Table contents: shear modulus, elastic constant C12 and lattice parameter c of 9 crystals of space group P4_2/mnm, from PET-MAD-S 1.6 calculations performed with UPET.

| crystal | shear modulus (GPa) | C12 (GPa) | c (Å) |
|---|---|---|---|
| SiO2 | 221.67 | 176.09 | 2.666 |
| GeO2 | 146.49 | 164.32 | 2.870 |
| TiO2 | 117.37 | 174.23 | 2.952 |
| HfO2 | 108.66 | 192.53 | 3.230 |
| ZrO2 | 86.53 | 191.26 | 3.256 |
| Zn2C | 69.24 | 130.39 | 3.322 |
| MgO | 41.81 | 93.07 | 3.271 |
| ZnO | 34.46 | 107.40 | 3.254 |
| CdO | 11.70 | 87.22 | 3.638 |

The highest elastic constant C12 is found for HfO2, the lowest elastic constant C12 for CdO. Crystals with a higher elastic constant C12 tend to have a higher shear modulus. For ZrO2 and GeO2 the trend does not hold: ZrO2 has the higher elastic constant C12 (191.26 GPa, 164.32 GPa for GeO2), and its shear modulus of 86.53 GPa is lower than the 146.49 GPa of GeO2. For TiO2 174.23 GPa, ZrO2 191.26 GPa, HfO2 192.53 GPa, where a single element is replaced by its heavier homologue, the elastic constant C12 rises at every step. SiO2 and TiO2 have nearly equal elastic constant C12 (176.09 GPa and 174.23 GPa) but clearly different shear modulus (221.67 GPa and 117.37 GPa).